## Crystals that contain silicon: band gap, effective electron mass and mean nearest-neighbour distance

The table below lists band gap, effective electron mass and mean nearest-neighbour distance for 16 crystals that contain silicon. All values were calculated with PBEsol in VASP.

```
crystal                band gap (eV)  electron mass (mₑ)  mean nearest-neighbour distance (Å)
SnSiO4 (P-6m2)                  2.77               0.544                                1.688
Si3SnSe4S4 (P1)                 1.68               0.389                                2.211
BaHg2Si2Se7 (Pc)                1.06               0.252                                2.423
Mg2SiO4 (spinel)                4.93               0.385                                1.785
Zr2Hf4SiGeO16 (P-4m2)           3.81               0.529                                1.863
Si3GeO8 (P2/m)                  3.84               0.457                                1.792
TiSi4C5 (Imm2)                  1.18               0.380                                1.897
Zr3SiO8 (P-43m)                 3.93               2.836                                1.904
Hf2SiGeO8 (Pm)                  2.56               0.474                                1.900
Zn4SiSnO8 (I-4)                 1.71               0.252                                1.839
HfSiGeSnO8 (Cmmm)               1.94               0.341                                1.867
ZrHf5Si2O16 (I-4m2)             3.99               1.984                                1.895
HfSi2GeO8 (P222_1)              3.56               0.434                                1.814
Mg3ZnSiGeO8 (P3m1)              3.31               0.357                                1.807
K2Ag2SiGeO6 (C2)                1.23               0.390                                1.934
CaAu2SiS4 (I222)                0.91               0.267                                2.274
```

- Crystals with a larger effective electron mass mostly have a larger band gap as well.
- An exception: SnSiO4 has a larger effective electron mass than Mg2SiO4 (0.544 mₑ, 0.385 mₑ), but a smaller band gap (2.77 eV, 4.93 eV).
- Mg2SiO4 has the largest band gap in the table, at 4.93 eV. CaAu2SiS4 has the smallest, at 0.91 eV.
- Compare Si3SnSe4S4 and Mg2SiO4. Effective electron mass: 0.389 mₑ and 0.385 mₑ, almost equal. Band gap: 1.68 eV and 4.93 eV, clearly apart.